Here are the calculated mean nearest-neighbour distance, density of states near the Fermi level and formation energy of 11 crystals that contain hafnium. Method: PBEsol, run in GPAW. The mean atomic mass is not a calculated result. It follows from the formula.

```
crystal             mean atomic mass (u)  mean nearest-neighbour distance (Å)  DOS within 0.2 eV of the Fermi level (states/eV per atom)  formation energy (eV/atom)
HfTi3Si4 (Pm)                         54                                2.496                                                       0.29                       −0.84
HfTi2Ni2Si3 (Pm)                      59                                2.375                                                       1.01                       −0.51
Ba2HfNbO6 (P4/mmm)                    64                                2.218                                                       0.23                       −3.16
SrHfNbPbO6 (F-43m)                    66                                2.183                                                       0.34                       −2.70
HfTiSi2 (Pmn2_1)                      71                                2.517                                                       0.27                       −0.86
HfTiSi2 (P2_1/m)                      71                                2.520                                                       0.27                       −0.85
Zr2HfWC4 (Cm)                         74                                2.238                                                       0.30                       −0.74
Hf2CO (R-3m)                          96                                2.261                                                       0.27                       −1.83
HfRuSe4 (P4/mmm)                      99                                2.660                                                       0.36                       −0.50
Hf4CN2 (I-4m2)                       108                                2.229                                                       0.56                       −1.37
Hf2Ga3Au3 (Amm2)                     145                                2.819                                                       0.51                       −0.43
```

Crystals with a larger mean nearest-neighbour distance mostly have a higher formation energy as well. Not all crystals follow this. HfTiSi2 (Pmn2_1) has a larger mean nearest-neighbour distance than Zr2HfWC4, 2.517 Å against 2.238 Å. Its formation energy, −0.86 eV/atom, is still lower than the −0.74 eV/atom of Zr2HfWC4. The mean nearest-neighbour distance is largest for Hf2Ga3Au3, with 2.819 Å, and smallest for SrHfNbPbO6, with 2.183 Å. With 2.218 Å and 2.229 Å, Ba2HfNbO6 and Hf4CN2 are nearly equal in mean nearest-neighbour distance. Their formation energy is not: −3.16 eV/atom versus −1.37 eV/atom.